The following values of Young's modulus and volume per atom were calculated for 14 crystals of space group Pm-3m with PET-OMAD-S, using UPET 0.3.1.

| crystal | Young's modulus (GPa) | volume per atom (Å³) |
|---|---|---|
| K3AgCl4 | 29.3 | 27.2 |
| La4PTe3 | 39.4 | 31.2 |
| HgPb3F8 | 47.5 | 16.3 |
| Ba3MgS4 | 68.0 | 29.3 |
| Sn4Sb3As | 69.5 | 27.0 |
| GaAl3As4 | 76.9 | 18.2 |
| Mg4Te3S | 86.6 | 23.8 |
| SrCa3F8 | 105.9 | 13.9 |
| BaSr3O4 | 125.6 | 18.0 |
| Zr4AsN3 | 261.6 | 14.0 |
| GaIn3N4 | 266.4 | 11.9 |
| Sc4SeN3 | 285.5 | 13.4 |
| Y3TiN4 | 329.1 | 13.1 |
| TiNb3N4 | 378.5 | 10.3 |

As a rule, though with exceptions, the crystals with a higher Young's modulus have a smaller volume per atom. The tendency does not hold for Mg4Te3S and HgPb3F8. The Young's modulus of Mg4Te3S is higher, 86.6 GPa against 47.5 GPa, but its volume per atom, 23.8 Å³, is larger than that of HgPb3F8, 16.3 Å³.

The Young's modulus ranges from 29.3 GPa for K3AgCl4 to 378.5 GPa for TiNb3N4. The mean Young's modulus is 304.2 GPa among the 5 crystals that contain nitrogen and 72.1 GPa among the others.